**Density of states near the Fermi level, transverse speed of sound and band gap computed for crystals that contain iron**

Below you will find 6 crystals that contain iron, each with its density of states near the Fermi level, transverse speed of sound and band gap as calculated in CP2K 2026.2 with PBEsol.

| crystal | DOS within 0.2 eV of the Fermi level (states/eV per atom) | transverse speed of sound (km/s) | band gap (eV) |
|---|---|---|---|
| VAlFe2 (Heusler) | 0.10 | 4.61 | 0.0 |
| TiFe (CsCl type) | 0.29 | 3.89 | 0.0 |
| FeNiSi4 (P4/mmm) | 0.44 | 3.68 | 0.0 |
| V2FeMo (Heusler) | 0.56 | 3.77 | 0.0 |
| V2FeW (Heusler) | 0.61 | 3.30 | 0.0 |
| FeCo (CsCl type) | 0.63 | 3.54 | 0.0 |

The transverse speed of sound ranges from 3.30 km/s for V2FeW up to 4.61 km/s for VAlFe2. On the whole, the density of states near the Fermi level goes down as the transverse speed of sound goes up: where the transverse speed of sound is higher, the density of states near the Fermi level is mostly lower. An example that does not fit is V2FeMo, whose transverse speed of sound of 3.77 km/s is higher than the 3.68 km/s of FeNiSi4, while its density of states near the Fermi level, at 0.56 states/eV per atom, is higher than the 0.44 states/eV per atom of FeNiSi4.